Calculated formation energy, lattice parameter b and volume per atom for 17 crystals of space group P2/m that contain nitrogen are tabulated here. Method: PBEsol, program: VASP. The atomic mass column is taken from the formula and was not calculated.

```
crystal,formation energy (eV/atom),b (Å),volume per atom (Å³),mean atomic mass (u)
ScAlGa2N4,-0.90,3.03,9.6,33.43
Li4LaNbN4,-0.94,3.30,11.1,31.56
Sc3AlIn2N6,-1.13,3.15,11.2,39.63
Sc4AlGa2InN8,-1.14,3.09,10.7,35.82
Sc3AlInN5,-1.41,3.16,10.9,34.67
HfTiTa2N4,-1.54,3.08,10.4,80.54
HfTiV2N4,-1.56,3.00,9.4,48.03
HfTiTaNbN4,-1.57,3.09,10.4,69.53
HfTiNb2N4,-1.60,3.09,10.4,58.52
ZrHfNb2N4,-1.61,3.15,11.0,63.94
Zr6HfRuN8,-1.66,3.21,11.5,58.69
Hf6NbVN8,-1.77,3.14,10.9,82.93
YSc4AlN6,-1.82,3.17,11.3,31.65
YSc8GaN10,-1.84,3.18,11.4,32.92
Zr6HfVN8,-1.85,3.19,11.4,55.55
ZrHfTiN3,-1.94,3.14,10.8,59.93
Zr2Hf3TiN6,-1.95,3.17,11.2,70.82
```

The lattice parameter b spans 3.00 Å (HfTiV2N4) to 3.30 Å (Li4LaNbN4). Crystals with a larger volume per atom mostly have a larger lattice parameter b. YSc4AlN6 and Li4LaNbN4 run against this: YSc4AlN6 has the larger volume per atom (11.3 Å³ against 11.1 Å³), yet its lattice parameter b is smaller, 3.17 Å against 3.30 Å.